# Calculated distance to the site's neighbours and density of states near the Fermi level of point defects in crystals that contain titanium

Below are 8 point defects in crystals that contain titanium with their distance to the site's neighbours and density of states near the Fermi level, all calculated with r2SCAN using VASP 6.6.1.

```
crystal     crystal structure                      defect  mean distance to neighbours (Å)  DOS within 0.4 eV of the Fermi level (states/eV per atom)
TiNbC2                   R-3m                       25% B                             2.25                                                       0.28
HfTi4N5                  R-3m                       20% O                             2.25                                                       0.43
HfTi3N4                  Cmmm                       25% O                             2.27                                                       0.36
ZrTi3N4                  Cmmm                     12.5% O                             2.28                                                       0.37
TiMo3N4                 P-6m2                       25% S                             2.43                                                       0.41
TiTa2Nb3C6                 Pm                    16.7% Cl                             2.58                                                       0.41
TiAl6Mo                  C2/m  Cd-doped, cell of 24 atoms                             2.83                                                       0.28
Ti5Al2C3                 R-3m                    16.7% In                             3.01                                                       0.33
```

In this table, distance to the site's neighbours and density of states near the Fermi level show no clear relation. The mean distance to the site's neighbours is 2.31 Å among the 4 crystals that contain nitrogen and 2.67 Å among the rest.